# Computed mean nearest-neighbour distance and band gap for a set of crystals of space group Pm-3m that contain oxygen

The table below lists the mean nearest-neighbour distance and band gap of 16 crystals of space group Pm-3m that contain oxygen, calculated with PBE in VASP 6.6.1.

| crystal | mean nearest-neighbour distance (Å) | band gap (eV) |
|---|---|---|
| CeZr3O8 | 2.2416 | 2.046 |
| Ba7CaZr8O24 | 2.2828 | 3.141 |
| Ca4S3O | 2.7738 | 2.239 |
| Ba4SeO3 | 2.9770 | 1.908 |
| Ca3SnO | 2.6251 | 0.000 |
| ZnSn3O4 | 2.4868 | 0.000 |
| BaCd3O4 | 2.5238 | 0.000 |
| Mg3CuO4 | 2.1223 | 0.000 |
| Ca3MgO4 | 2.3605 | 3.276 |
| Sr4SO3 | 2.7449 | 2.678 |
| TiO | 2.0409 | 0.000 |
| Sr3SnO | 2.8047 | 0.000 |
| Mg3SnO | 2.3741 | 0.000 |
| Eu3FeO | 2.6744 | 0.000 |
| Yb3SnO | 2.5725 | 0.000 |
| MgZn3O4 | 2.1591 | 0.994 |

Among the crystals considered, Ba4SeO3 has the largest mean nearest-neighbour distance (2.9770 Å) and TiO the smallest (2.0409 Å). We find no systematic dependence of the mean nearest-neighbour distance on the band gap among these crystals.

The band gaps reported here were calculated with PBE, which usually yields values smaller than those measured.